Below, 7 crystals of space group P4/nmm that contain arsenic are listed together with their lattice parameter c and density. All values were obtained from calculations with LAK in VASP 6.6.1.

| crystal | c (Å) | density (g/cm³) |
|---|---|---|
| NiIrAs | 6.1510 | 13.1 |
| NiPtAs | 6.1104 | 12.3 |
| NiRhAs | 6.1930 | 9.6 |
| BaZnAsF | 9.6870 | 5.5 |
| NaZnAs | 7.0187 | 4.4 |
| NaMgAs | 7.1474 | 2.9 |
| KMgAs | 7.7723 | 2.9 |

The lattice parameter c ranges from 6.1104 Å for NiPtAs to 9.6870 Å for BaZnAsF. Crystals with a larger lattice parameter c tend to have a lower density.

One departure is seen for BaZnAsF, whose lattice parameter c of 9.6870 Å is larger than the 7.1474 Å of NaMgAs, while its density of 5.5 g/cm³ is higher than the 2.9 g/cm³ of NaMgAs. The 3 crystals that contain nickel have a mean lattice parameter c of 6.1515 Å, against 7.9063 Å for the remaining ones.